**Crystals of space group Pm-3m: Grüneisen parameter and bulk modulus**

For 11 crystals of space group Pm-3m, we calculated the Grüneisen parameter and bulk modulus with PET-OMAD-S as implemented in UPET 0.3.1.

```
crystal,Grüneisen parameter at 300 K,bulk modulus (GPa)
CsRb3Br4,1.69,13.86
LiAg3Br4,2.31,44.17
La3YSe4,2.05,64.06
Na8SeS3,1.47,28.63
CsRb3F4,1.65,26.72
TiGa3N4,2.67,242.99
Ni3PtSi8,1.77,150.13
Sc4SN3,2.82,165.27
Mg4Se3S,1.75,67.10
Ba3SrF8,1.83,58.65
CaCd3F8,1.95,102.16
```

There is a tendency for the bulk modulus to be higher where the Grüneisen parameter is larger. LiAg3Br4 and Ni3PtSi8 run against this tendency. LiAg3Br4 has the larger Grüneisen parameter of the two (2.31 against 1.77), yet its bulk modulus is lower (44.17 GPa against 150.13 GPa). Another counterexample is CsRb3Br4. Although its Grüneisen parameter (1.69) is larger than that of Na8SeS3 (1.47), its bulk modulus (13.86 GPa) is lower than that of Na8SeS3 (28.63 GPa). Of all crystals listed, Sc4SN3 has the largest Grüneisen parameter (2.82), while Na8SeS3 has the smallest Grüneisen parameter (1.47).